## Fermi velocities in crystals that contain zirconium

I ran WC calculations in GPAW 26.7.0 for 10 crystals that contain zirconium, and the table collects the resulting Fermi velocities. The structures themselves come from an earlier relaxation with PBEsol. Unlike the other values, the mean atomic mass comes straight from the chemical formula.

| crystal | mean Fermi velocity (×10⁵ m/s) | mean atomic mass (u) |
|---|---|---|
| ZrHfCu (I4mm) | 4.08 | 111 |
| ZrAs (NiAs type) | 4.21 | 83 |
| ZrAs (wurtzite) | 1.66 | 83 |
| ZrWC2 (P-6m2) | 4.84 | 75 |
| ZrHfN2 (R-3m) | 8.68 | 74 |
| ZrTiCu (I4mm) | 3.50 | 68 |
| ZrMoN2 (P4/mmm) | 4.98 | 54 |
| ZrMoN2 (R-3m) | 4.75 | 54 |
| ZrN (NiAs type) | 5.64 | 53 |
| ZrN (rock salt) | 10.53 | 53 |

As a rule of thumb, the Fermi velocity and the mean atomic mass pull in opposite directions here: where the Fermi velocity is higher, the mean atomic mass tends to be lower. The tendency does not hold for ZrHfN2 compared with ZrMoN2 (R-3m). Although the Fermi velocity of ZrHfN2 is higher (8.68 ×10⁵ m/s against 4.75 ×10⁵ m/s), its mean atomic mass, 74 u, is higher than the 54 u of ZrMoN2 (R-3m). I found another exception in ZrAs (NiAs type) and ZrTiCu. Although ZrAs (NiAs type) has the higher Fermi velocity of the two, 4.21 ×10⁵ m/s versus 3.50 ×10⁵ m/s, its mean atomic mass is higher: 83 u against 68 u for ZrTiCu.